# Elastic constant C44, elastic constant C33 and elastic constant C11 of crystals that contain iridium

This table records the elastic constant C44, elastic constant C33 and elastic constant C11 obtained for 14 crystals that contain iridium. All values were calculated with MACE-MPA-0 in MACE.

```
crystal     structure  C44 (GPa)  C33 (GPa)  C11 (GPa)
Cu2AgIr         I-4m2       57.9        202        150
Zr4Cu3Ir       P4/mmm       45.9        138        152
Al4CuIr          I422       55.4        253        217
LiAuIr2O6          R3       60.9        182        249
Ba2TaIrO6      P4/mmm       72.0        267        257
LiAgIr2O6          R3       73.0        164        258
Sr2TiIrO6      P4/mmm       67.2        278        269
Co4IrSi10      I4/mmm       92.3        229        280
Mn6PtIr         P-6m2       65.5        257        284
Ir4SiGe3         I4mm       39.8        289        289
FeNi4Ir2Ge     P4/mmm      124.2        331        354
IrMo             R-3m      141.5        554        485
TaAlIr2        P4/mmm      125.9        389        488
TaIr2W         P4/mmm      142.0        516        582
```

As a tendency, the elastic constant C33 was higher for crystals with a higher elastic constant C11. Against this tendency, the elastic constant C33 of LiAgIr2O6 (164 GPa) was lower than that of Al4CuIr (253 GPa), even though its elastic constant C11 was higher (258 GPa against 217 GPa). Co4IrSi10 and Ba2TaIrO6 formed a further exception: Co4IrSi10 had the higher elastic constant C11 of the two (280 GPa against 257 GPa), yet its elastic constant C33 of 229 GPa was lower than the 267 GPa of Ba2TaIrO6. Averaged over the 3 crystals that contain copper, the elastic constant C11 was 173 GPa. For the remaining crystals the mean was 345 GPa. At 582 GPa, TaIr2W showed the highest elastic constant C11 of the table. Cu2AgIr showed the lowest elastic constant C11, at 150 GPa.